Below, mean nearest-neighbour distance and surface energy for 13 films with (010) faces. All of it was calculated in UPET 0.3.1 at the PET-OMAD-S level.

```
crystal         crystal structure    film  mean nearest-neighbour distance (Å)  surface energy (J/m²)
Al5As3P2(010)                  Cm   7.9 Å                                2.371                  0.857
InPt4Sb(010)                 C2/m   4.0 Å                                2.552                  1.555
CaZn3Se4(010)                Amm2  10.1 Å                                2.370                  0.984
Zn2CdSe2S(010)                 Cm   8.1 Å                                2.358                  0.371
Ga3SbAsP(010)                Imm2   4.1 Å                                2.393                  0.540
HfPtSi(010)                  Pnma   7.7 Å                                2.500                  2.329
AlGa3AsP3(010)                 Cm   3.9 Å                                2.307                  0.701
CaHfPt2(010)                 Amm2   6.8 Å                                2.693                  1.293
ZrNb2(010)                   Fmmm  14.8 Å                                2.769                  1.708
NbVS4(010)                   Cmmm   8.3 Å                                2.275                  0.370
Zr2GaSb(010)                 Amm2   7.7 Å                                2.762                  1.690
TiIrSi2(010)               P2_1/m   4.0 Å                                2.470                  1.764
AlIn2P3(010)                 Imm2  18.2 Å                                2.425                  0.728
```

On the whole, the crystals with a higher surface energy are also the ones with a larger mean nearest-neighbour distance. HfPtSi(010) breaks this: its surface energy is higher than that of Zr2GaSb(010), 2.329 J/m² against 1.690 J/m², yet its mean nearest-neighbour distance is smaller, 2.500 Å against 2.762 Å. ZrNb2(010) has the largest mean nearest-neighbour distance in the table, 2.769 Å, while NbVS4(010) has the smallest, 2.275 Å.